**Crystals of space group P3m1 that contain sulfur and their computed shear modulus and bulk modulus**

The table below lists shear modulus and bulk modulus for 6 crystals of space group P3m1 that contain sulfur, all calculated with PBE+D3(BJ) in VASP 6.6.1.

```
crystal     shear modulus (GPa)  bulk modulus (GPa)
ZnSnS3                       18                  28
GaIn3Se2S2                   16                  29
GeSn3Se4S4                   22                  36
GeSnSe2S2                    20                  37
WMoSe3S                      45                  59
WMoSe2S2                     46                  61
```

As a rule, crystals with a higher shear modulus here also have a higher bulk modulus, though not every pair follows it. The tendency does not hold for ZnSnS3 compared with GaIn3Se2S2. Although the shear modulus of ZnSnS3 is higher, at 18 GPa against 16 GPa, its bulk modulus of 28 GPa is lower than the 29 GPa of GaIn3Se2S2. The highest shear modulus in the table belongs to WMoSe2S2 (46 GPa), the lowest to GaIn3Se2S2 (16 GPa). If we split the table, the 3 crystals that contain tin average 20 GPa in shear modulus, the remaining ones 36 GPa.